Band gaps for a set of crystals that contain carbon

The 10 crystals that contain carbon in the table are listed with their band gaps. These were obtained from calculations with HSE06 in VASP 6.6.1. The structures used here are those relaxed with r2SCAN. Unlike the other columns, the mean atomic mass is fixed by the chemical formula.

```
crystal	band gap (eV)	mean atomic mass (u)
Si11C (P3m1)	0.0	26.75
La4C4SO3 (Cm)	3.6	56.98
CuAg2SeC3S2N3 (Cm)	3.2	41.70
GeC (zinc blende)	2.4	42.32
La2C2SO (Cm)	3.3	58.32
CaAl2C2 (P-3m1)	1.6	23.61
MgCN2 (P6_3/mmc)	4.9	16.08
Si5Sn2C (Cmm2)	0.0	48.73
TaMo3C4 (Pm-3m)	0.0	64.61
Hf2CN4 (P-3m1)	3.5	60.72
```

No clear connection between the band gap and the mean atomic mass can be seen here. Of the crystals in the table, 3 contain nitrogen. Their mean band gap is 3.9 eV, against 1.6 eV for the remaining ones. The calculations leave open whether each of these crystals can be made. Some have so far only been described on paper.